Mean nearest-neighbour distance and density for a set of crystals of space group Pnnm

For 18 crystals of space group Pnnm, we calculated mean nearest-neighbour distance and density with PET-OMat-S, using UPET. The results are given in the following table. The mean atomic mass listed in the table is not a calculated result. It follows directly from the chemical formula.

| crystal | mean atomic mass (u) | mean nearest-neighbour distance (Å) | density (g/cm³) |
|---|---|---|---|
| OsSb2 | 145 | 2.6528 | 10.9 |
| RhTe2 | 119 | 2.6788 | 8.1 |
| MoTe2 | 117 | 2.6975 | 8.0 |
| PtAs2 | 115 | 2.4868 | 9.9 |
| RuSb2 | 115 | 2.6533 | 8.7 |
| FeTe2 | 104 | 2.5532 | 8.1 |
| NiAg3 | 96 | 2.7280 | 9.9 |
| CrGeTe2 | 95 | 2.8706 | 6.1 |
| PdSe2 | 88 | 2.5104 | 6.9 |
| RuSe2 | 86 | 2.4711 | 7.7 |
| OsP2 | 84 | 2.2974 | 9.3 |
| NiSe2 | 72 | 2.4450 | 6.6 |
| FeAs2 | 69 | 2.3652 | 7.4 |
| NiP2 | 40 | 2.2254 | 4.8 |
| FeP2 | 39 | 2.2419 | 5.1 |
| WP2O8 | 34 | 1.5736 | 4.0 |
| CN | 13 | 1.4320 | 3.4 |
| LiO2 | 13 | 1.5919 | 2.4 |

The mean nearest-neighbour distance and the mean atomic mass tend to rise together: a larger mean nearest-neighbour distance usually comes with a higher mean atomic mass. Not every pair follows the rule. For CrGeTe2 the mean nearest-neighbour distance is 2.8706 Å and for OsSb2 it is 2.6528 Å, yet the mean atomic mass of CrGeTe2 (95 u) is lower than that of OsSb2 (145 u). At the upper end of the mean nearest-neighbour distance column stands CrGeTe2 with 2.8706 Å. At the lower end stands CN with 1.4320 Å.